Table of mean nearest-neighbour distance, formation energy, density of states near the Fermi level and density for crystals that contain zirconium

The table lists the mean nearest-neighbour distance, formation energy, density of states near the Fermi level and density of 12 crystals that contain zirconium, which we calculate with LDA in CP2K 2026.2.

| crystal | structure | mean nearest-neighbour distance (Å) | formation energy (eV/atom) | DOS within 0.2 eV of the Fermi level (states/eV per atom) | density (g/cm³) |
|---|---|---|---|---|---|
| ZrIn | P4/nmm | 2.95 | -0.18 | 1.19 | 7.853 |
| Zr3CN | R3c | 2.25 | -1.27 | 0.75 | 6.978 |
| ZrMoCN | P3m1 | 2.20 | -0.66 | 0.67 | 7.937 |
| ZrTi2VSi4 | Pmm2 | 2.53 | -0.51 | 0.56 | 4.959 |
| ZrTi2N | Cmmm | 2.09 | -1.27 | 0.45 | 5.831 |
| ZrGe | NiAs type | 2.73 | -0.62 | 0.34 | 6.704 |
| ZrGeSb | P4/nmm | 2.81 | -0.67 | 0.34 | 7.817 |
| ZrMoTe8 | P422 | 2.84 | -0.33 | 0.30 | 6.963 |
| ZrSnSe4 | C2/m | 2.67 | -0.79 | 0.26 | 5.944 |
| ZrSi | Pnma | 2.57 | -1.02 | 0.25 | 5.854 |
| Zr2CN | R-3m | 2.29 | -1.65 | 0.25 | 7.198 |
| ZrGe | Pnma | 2.65 | -0.90 | 0.22 | 7.613 |

Sorting the rows by mean nearest-neighbour distance shows that the formation energy mostly grows along with it, so a larger mean nearest-neighbour distance tends to mean a higher formation energy. ZrSi and ZrMoCN go against this tendency: ZrSi has the larger mean nearest-neighbour distance (2.57 Å against 2.20 Å), yet its formation energy is lower, -1.02 eV/atom against -0.66 eV/atom. ZrIn has the largest mean nearest-neighbour distance in the table, 2.95 Å, and ZrTi2N has the smallest mean nearest-neighbour distance, 2.09 Å.